For 7 crystals of space group R32 that contain silicon we calculated the formation energy and lattice parameter a with PBE in the unnamed code, and the results are gathered in the table below.

| crystal | formation energy (eV/atom) | a (Å) |
|---|---|---|
| Sr3MgSi8 | -0.229 | 9.162 |
| Sr3YSi8 | -0.344 | 9.156 |
| Sr3CaSi8 | -0.355 | 9.195 |
| BaSr3Si8 | -0.368 | 9.366 |
| Ba3SrSi8 | -0.372 | 9.457 |
| Sr3EuSi8 | -0.379 | 9.224 |
| Sr3LaSi8 | -0.383 | 9.234 |

Looking at the lattice parameter a, the values span from 9.156 Å for Sr3YSi8 to 9.457 Å for Ba3SrSi8. The lattice parameter a and the formation energy broadly move in opposite directions here, with a larger lattice parameter a typically paired with a lower formation energy. One exception to this is BaSr3Si8, which has a larger lattice parameter a than Sr3EuSi8 (9.366 Å against 9.224 Å), yet its formation energy of -0.368 eV/atom is higher than the -0.379 eV/atom of Sr3EuSi8.